# Gap between filled and empty levels and substitution energy of point defects in crystals that contain fluorine

For 12 point defects in crystals that contain fluorine, the gap between filled and empty levels and substitution energy were calculated with r2SCAN using the unnamed code, and the results are given below.

\begin{tabular}{lrrrr}
\hline
crystal & crystal structure & defect & gap between filled and empty levels (eV) & substitution energy (eV) \\
\hline
KZnF3 & cubic perovskite & Cu-doped, cell of 40 atoms & 0.000 & 2.677 \\
KNaMg2F6 & P4/mmm & Cs-doped, cell of 40 atoms & 7.604 & 0.760 \\
LiF & rock salt & S-doped, cell of 54 atoms & 0.000 & 8.072 \\
Li2TiF6 & P4\_2/mnm & Bi-doped, cell of 36 atoms & 0.345 & 8.224 \\
Cs2RbF3 & Fmmm & Se-doped, −1.2\% biaxial strain in the (110) plane, cell of 30 atoms & 0.942 & 4.975 \\
Cs2SiF6 & Fm-3m & Ge-doped, cell of 36 atoms & 7.626 & 3.725 \\
MnNiF6 & R-3 & Mg-doped, cell of 32 atoms & 0.016 & 1.139 \\
MgF2 & rutile & O-doped, cell of 24 atoms & 2.602 & 3.958 \\
Ag3SO4F & P-43m & Na-doped, cell of 36 atoms & 1.335 & -3.470 \\
BaMgF4 & Cmc2\_1 & Cu-doped, cell of 24 atoms & 1.561 & 5.939 \\
MgInAg2F7 & Imma & Cd-doped, cell of 44 atoms & 0.000 & 2.534 \\
CaF2 & fluorite & Zn-doped, cell of 24 atoms & 7.095 & 5.590 \\
\hline
\end{tabular}

Within this table, the gap between filled and empty levels does not follow the substitution energy in any clear way. The energies listed are for neutral defects. The pure elements serve as the source and sink of exchanged atoms.